For 11 point defects in crystals that contain sulfur, the maximum atomic spin moment and gap between filled and empty levels were calculated with PBE0@PBE, using GPAW. The results are given in the following table. The atomic positions and cell shapes were taken from an earlier relaxation with PBEsol.

| crystal | crystal structure | defect | max. spin moment of an atom (μB) | gap between filled and empty levels (eV) |
|---|---|---|---|---|
| Tl3AsS3 | R3m | Sn-doped, +1.6% biaxial strain in the (0001) plane, cell of 28 atoms | 0.1 | 0.95 |
| WSeS | – | P-doped, sheet, cell of 36 atoms | 0.1 | 1.17 |
| Si2P2S | Cmc2_1 | P vacancy, cell of 29 atoms | 0.2 | 1.41 |
| GaS | – | Cd-doped, sheet, cell of 36 atoms | 0.1 | 1.55 |
| Be3CdSe3S | R3m | Cd-on-S antisite, cell of 32 atoms | 0.1 | 1.56 |
| Na2Zn2S3 | P2_1/c | Pb-doped, cell of 28 atoms | 0.2 | 1.75 |
| Hf2SN2 | Immm | N interstitial, cell of 26 atoms | 0.2 | 1.99 |
| Li3SbS3 | R-3 | Si-doped, cell of 28 atoms | 0.2 | 2.03 |
| PbSO3 | P2_1/m | Ga-doped, cell of 30 atoms | 0.3 | 2.48 |
| MgSO4 | Pnma | 3.12% N | 0.3 | 3.62 |
| NaH3SO5 | Cc | 10% N | 0.3 | 5.27 |

On the whole, the gap between filled and empty levels increased with the maximum atomic spin moment, so that crystals with a larger maximum atomic spin moment mostly had a larger gap between filled and empty levels. An exception to this tendency was the P vacancy in Si2P2S: its maximum atomic spin moment was larger than that of the Cd-on-S antisite in Be3CdSe3S (0.2 μB against 0.1 μB), yet its gap between filled and empty levels was smaller (1.41 eV against 1.56 eV). The 3 crystals that contain oxygen had a mean gap between filled and empty levels of 3.79 eV, against 1.55 eV for the others. Among these crystals, Sn-doped Tl3AsS3 had the smallest gap between filled and empty levels (0.95 eV) and NaH3SO5 with 10% N the largest (5.27 eV).